**Ionisation energy and electron affinity computed for films with (100) faces**

For 14 films with (100) faces we calculated the ionisation energy and electron affinity with LDA, using VASP, and the results are collected in the table below. We took structures that had already been relaxed with r2SCAN.

\begin{tabular}{lrrrr}
\hline
crystal & crystal structure & film & ionisation energy (eV) & electron affinity (eV) \\
\hline
GeSiC2(100) & P-4m2 & 11.0 Å, H-capped & 4.82 & 3.0 \\
ZrO2(100) & Pca2\_1 & 5.3 Å & 7.63 & 4.0 \\
Sn3TeSe2(100) & Immm & 4.4 Å & 4.68 & 4.0 \\
InI(100) & Cmcm & 9.5 Å & 5.55 & 3.8 \\
Al2Ga3Sb4As(100) & Imm2 & 8.6 Å & 4.89 & 4.4 \\
SiO2(100) & I4\_1/amd & 5.3 Å & 7.11 & 3.1 \\
NbCrO4(100) & I-4m2 & 7.7 Å & 5.12 & 5.0 \\
TiGeO4(100) & P-42\_1m & 4.6 Å & 8.44 & 5.5 \\
AlInAs2(100) & Pmn2\_1 & 4.2 Å & 5.64 & 4.0 \\
ZrTiO4(100) & Pmma & 9.7 Å & 6.76 & 4.6 \\
CaSO4(100) & Cmcm & 10.5 Å & 7.73 & 2.2 \\
HfSi4C5(100) & I-4 & 7.1 Å & 5.40 & 5.3 \\
Ag2S3(100) & Fdd2 & 9.0 Å & 5.71 & 4.9 \\
CO2(100) & P4\_12\_12 & 8.1 Å & 8.64 & 3.9 \\
\hline
\end{tabular}

The electron affinity does not follow the ionisation energy in any evident way here. The largest electron affinity in the table belongs to TiGeO4(100), at 5.5 eV, while CaSO4(100) has the smallest, at 2.2 eV. Although the ionisation energy is almost identical for ZrO2(100) (7.63 eV) and CaSO4(100) (7.73 eV), the electron affinity is 4.0 eV for the former and 2.2 eV for the latter.